## Density of states near the Fermi level, formation energy and mean nearest-neighbour distance of crystals of four elements

This table holds calculated density of states near the Fermi level, formation energy and mean nearest-neighbour distance for 13 crystals of four elements. The method was SCAN, and the program VASP 6.6.1. The mean atomic mass in the table is not a result of the calculations. It follows directly from the chemical formula.

```
crystal     structure  DOS within 0.2 eV of the Fermi level (states/eV per atom)  formation energy (eV/atom)  mean nearest-neighbour distance (Å)  mean atomic mass (u)
Si3Ge2SnC2       Pmm2                                                       0.20                      0.3001                                 2.08                 46.53
Ni2PdRuGe4         Pm                                                       0.31                     -0.3796                                 2.39                 76.92
NbWSi2Ge2        P4mm                                                       0.25                     -0.2250                                 2.65                 79.70
ScV2N2Cl        P-6m2                                                       0.67                     -1.2189                                 2.07                 35.05
ZrTaNbSi6          P2                                                       0.21                     -0.4766                                 2.58                 59.29
LiMgAuSn        F-43m                                                       0.13                     -0.5757                                 2.83                 86.73
Ca6AuSiN2       Fm-3m                                                       0.57                     -0.8588                                 2.59                 49.35
PdPt2RuGe4         Pm                                                       0.20                     -0.5708                                 2.46                111.02
ScV2BrN2        P-6m2                                                       0.70                     -1.0563                                 2.10                 42.46
TiAlCoPt         P4mm                                                       0.68                     -0.8395                                 2.57                 82.22
Y2MgAu2Sn        P3m1                                                       0.68                     -0.9268                                 2.82                119.13
Al3CoNiRu        P3m1                                                       0.43                     -0.7935                                 2.46                 49.94
Hf2TiRuN4        Pmmm                                                       0.46                     -1.3771                                 2.17                 70.24
```

Among these crystals the density of states near the Fermi level is highest for ScV2BrN2 (0.70 states/eV per atom) and lowest for LiMgAuSn (0.13 states/eV per atom). A higher formation energy mostly goes together with a lower density of states near the Fermi level in this table. An exception is found in NbWSi2Ge2 and LiMgAuSn: the formation energy of NbWSi2Ge2 is higher (-0.2250 eV/atom against -0.5757 eV/atom), but its density of states near the Fermi level of 0.25 states/eV per atom is higher than the 0.13 states/eV per atom of LiMgAuSn. Averaged over the 4 crystals that contain germanium, the density of states near the Fermi level is 0.24 states/eV per atom, against 0.50 states/eV per atom for the remaining crystals.